### Crystals that contain tin, with calculated bulk moduli

The table below gives bulk moduli for 15 crystals that contain tin, calculated with LDA using the unnamed code. Keep in mind that the mean atomic mass is fixed by the formula alone and is not a calculated result.

```
crystal   structure  bulk modulus (GPa)  mean atomic mass (u)
Rb2SnBr6      Fm-3m                  20                 85.45
SnS           F-43m                  40                 75.38
SnSe           Cmcm                  46                 98.84
Mg2Sn      P6_3/mmc                  50                 55.77
ZnSnSb2       P-4m2                  52                106.90
SnBi           Cmmm                  58                163.84
SnBi          I-4m2                  58                163.84
SnBi           Cmce                  60                163.84
SnSb          Pm-3m                  64                120.23
PtSn2         Fm-3m                 114                144.17
Cu3Sn      P6_3/mmc                 140                 77.34
CoSn         P6/mmm                 158                 88.82
Ni3Sn         Pm-3m                 209                 73.70
Ni3Sn          Pmmn                 209                 73.70
Pt3Sn         Pm-3m                 246                175.99
```

The bulk modulus ranges from 20 GPa for Rb2SnBr6 to 246 GPa for Pt3Sn. Sorting by mean atomic mass does not put the crystals in any recognisable order of bulk modulus.